The table below lists the densities of 11 crystals that contain arsenic, calculated with PBE+D3(BJ) in VASP. The mean atomic mass is not a result of the calculations. It follows directly from the chemical formula.

| crystal | structure | mean atomic mass (u) | density (g/cm³) |
|---|---|---|---|
| Li3As | P6_3/mmc | 23.94 | 2.70 |
| AsPH8C4S2O | P-1 | 14.24 | 2.09 |
| PtAs2 | Pa-3 | 114.97 | 10.65 |
| BAs | zinc blende | 42.87 | 5.24 |
| CdGeAs2 | I-42d | 83.72 | 5.50 |
| SbAs | R3m | 98.34 | 6.54 |
| YAs | rock salt | 81.91 | 5.70 |
| In3As | P4mm | 104.85 | 7.14 |
| PbAs8 | P-3m1 | 89.62 | 5.45 |
| GaAs | zinc blende | 72.32 | 5.24 |
| LaAs | rock salt | 106.92 | 6.19 |

The mean atomic mass and the density tend to rise together: where the mean atomic mass is higher, the density is usually higher too. An exception: PbAs8 has a higher mean atomic mass than YAs (89.62 u and 81.91 u), but the density of PbAs8, 5.45 g/cm³, is lower than that of YAs, 5.70 g/cm³. The heavier atoms of PbAs8 would raise its density, but its volume per atom of 27.3 Å³, compared with 23.9 Å³ for YAs, lowers it by more. Hence PbAs8 is the less dense of the two. The density ranges from 2.09 g/cm³ for AsPH8C4S2O to 10.65 g/cm³ for PtAs2.